The table lists mean nearest-neighbour distance and minimum direct gap for 8 sheets that contain sulfur, all computed with rev-vdW-DF2 in VASP 6.6.1.

| crystal | form | mean nearest-neighbour distance (Å) | minimum direct gap (eV) |
|---|---|---|---|
| GeBiSbS4 | single layer | 2.6777 | 1.088 |
| W3MoSeS7 | single layer | 2.4215 | 1.739 |
| GeSnTeS | single layer | 2.6494 | 0.713 |
| Ge4Se3S | single layer | 2.5078 | 1.254 |
| ZrSO | single layer | 2.2804 | 2.058 |
| Zr2Se3S | 3 layers | 2.6269 | 0.408 |
| CdSnS2 | single layer | 2.5571 | 0.883 |
| GaS | parallel, S over S | 2.3470 | 2.268 |

GeBiSbS4 has the largest mean nearest-neighbour distance (2.6777 Å), ZrSO the smallest (2.2804 Å). Crystals with a larger mean nearest-neighbour distance mostly have a smaller minimum direct gap. Compare GeBiSbS4 and Zr2Se3S: the mean nearest-neighbour distance of GeBiSbS4 is larger (2.6777 Å against 2.6269 Å), while its minimum direct gap is larger (1.088 eV against 0.408 eV).